The table lists 7 crystals with the cubic perovskite structure that contain fluorine with their Poisson's ratio, band gap and shear modulus, calculated with LDA in SIESTA. Only the mean atomic mass is taken from the formula. The other values are calculated.

| crystal | Poisson's ratio | band gap (eV) | shear modulus (GPa) | mean atomic mass (u) |
|---|---|---|---|---|
| MgAgF3 | 0.311 | 1.8 | 50.08 | 37.83 |
| KMgF3 | 0.247 | 7.4 | 55.44 | 24.08 |
| KCoF3 | 0.321 | 0.0 | 38.97 | 31.01 |
| KZnF3 | 0.299 | 4.2 | 46.46 | 32.29 |
| RbAgF3 | 0.364 | 0.0 | 24.77 | 50.07 |
| RbMgF3 | 0.243 | 7.4 | 55.30 | 33.35 |
| ZnTlF3 | 0.332 | 3.8 | 37.48 | 65.35 |

The highest shear modulus belongs to KMgF3, at 55.44 GPa. The lowest belongs to RbAgF3, at 24.77 GPa. A higher Poisson's ratio tends to go with a lower shear modulus in this table. The tendency does not hold for MgAgF3 and KZnF3. Although MgAgF3 has the higher Poisson's ratio, 0.311 compared with 0.299, its shear modulus of 50.08 GPa is higher than the 46.46 GPa of KZnF3. Averaged over the 3 crystals that contain magnesium, the shear modulus is 53.61 GPa. For the remaining crystals the mean is 36.92 GPa.